### Point defects in crystals that contain manganese: defect formation energy, maximum atomic spin moment and density of states near the Fermi level

This table collects 14 point defects in crystals that contain manganese together with their defect formation energy, maximum atomic spin moment and density of states near the Fermi level. The values come from calculations with PBEsol, run in VASP 6.6.1.

```
crystal     crystal structure                                               defect  defect formation energy (eV)  max. spin moment of an atom (μB)  DOS within 0.4 eV of the Fermi level (states/eV per atom)
Mn2SO                    R-3m                          O vacancy, cell of 27 atoms                           3.4                             3.848                                                       0.61
Mn2ZnTe3                P-3m1   Zn-on-Te antisite (next to 6 Mn), cell of 24 atoms                           1.5                             3.781                                                       0.55
MnFeNiPt                 P4mm                         Ni vacancy, cell of 31 atoms                           1.8                             3.527                                                       0.92
MnInO3               P6_3/mmc                  In-on-Mn antisite, cell of 30 atoms                           0.9                             3.500                                                       0.14
MnCrO4                   Cmmm  O vacancy (next to 2 Cr and 1 Mn), cell of 23 atoms                           3.2                             3.155                                                       0.42
MnNiP                   P-62m  P vacancy (next to 3 Mn and 6 Ni), cell of 26 atoms                           2.7                             3.125                                                       0.63
BaMn2As2               I4/mmm                         Ba vacancy, cell of 24 atoms                           3.2                             3.111                                                       0.46
MnFeCo3Ni3               R-3m                  Co-on-Fe antisite, cell of 32 atoms                           0.2                             2.742                                                       1.19
VMnO4                    Cmmm                   Mn-on-V antisite, cell of 24 atoms                           2.4                             2.611                                                       0.42
LaMnSi                 P4/nmm                         Si vacancy, cell of 23 atoms                           3.5                             2.156                                                       0.98
MnB2                   P6/mmm                     B interstitial, cell of 25 atoms                           4.0                             2.119                                                       0.38
Hf2Mn                   Fd-3m          Hf vacancy (14-fold site), cell of 23 atoms                           3.7                             1.550                                                       1.03
MnGa4                   Im-3m                     C interstitial, cell of 31 atoms                           2.7                             0.991                                                       0.35
MnFeNi                   P3m1                  Mn-on-Fe antisite, cell of 27 atoms                          -0.1                             0.217                                                       1.37
```

The highest density of states near the Fermi level belongs to the Mn-on-Fe antisite in MnFeNi (1.37 states/eV per atom), and the lowest to the In-on-Mn antisite in MnInO3 (0.14 states/eV per atom). If you compare the density of states near the Fermi level with the maximum atomic spin moment, no clear pattern shows up in this table. The 3 crystals that contain iron have a mean density of states near the Fermi level of 1.16 states/eV per atom. For the others, the mean is 0.54 states/eV per atom.